For 14 crystals that contain caesium, formation energy and volume per atom were computed. The method was PBE+U, and the program was VASP. The table shows the results. The mean atomic mass comes from the formula, not from the calculations.

```
crystal      structure  mean atomic mass (u)  formation energy (eV/atom)  volume per atom (Å³)
Cs2LiNi3F12       C2/m                  37.6                       −2.38                 14.73
CsKMnF6           Cmcm                  37.9                       −2.90                 17.82
Cs2Li3CrO4        Ibam                  40.3                       −1.91                 15.72
Cs2Fe3CoF10        P-1                  42.6                       −2.65                 17.19
Cs2FeNiF6          R3m                  49.4                       −2.70                 16.96
Cs2MgMnF6          R3m                  45.9                       −3.26                 17.40
Cs2MnFeF8       P2_1/c                  44.0                       −2.90                 17.50
CsGaNiF6          Imma                  41.7                       −2.84                 15.75
CsMnCdF6          Imma                  46.0                       −2.80                 18.33
Cs2VO3            Cmcm                  60.8                       −2.21                 20.28
Cs3Mn2F7        I4/mmm                  53.5                       −3.00                 19.15
CsV2CrO7          P2/c                  36.3                       −2.37                 14.11
CsCrTe2O6       P6_3mc                  53.6                       −1.83                 19.06
CsK2Mn2F7       I4/mmm                  37.8                       −3.01                 17.25
```

Where the volume per atom is larger, the mean atomic mass is mostly higher too. CsKMnF6 and Cs2FeNiF6 break the trend. The volume per atom is larger for CsKMnF6 (17.82 Å³) than for Cs2FeNiF6 (16.96 Å³). The mean atomic mass is lower for CsKMnF6 (37.9 u) than for Cs2FeNiF6 (49.4 u).

A further exception follows. CsK2Mn2F7 has a larger volume per atom than CsGaNiF6 (17.25 Å³ against 15.75 Å³). Its mean atomic mass is lower (37.8 u against 41.7 u). The crystals that contain nickel number 3. Their volume per atom is 15.81 Å³ on average, against 17.62 Å³ for the others. The volume per atom is largest for Cs2VO3 (20.28 Å³) and smallest for CsV2CrO7 (14.11 Å³).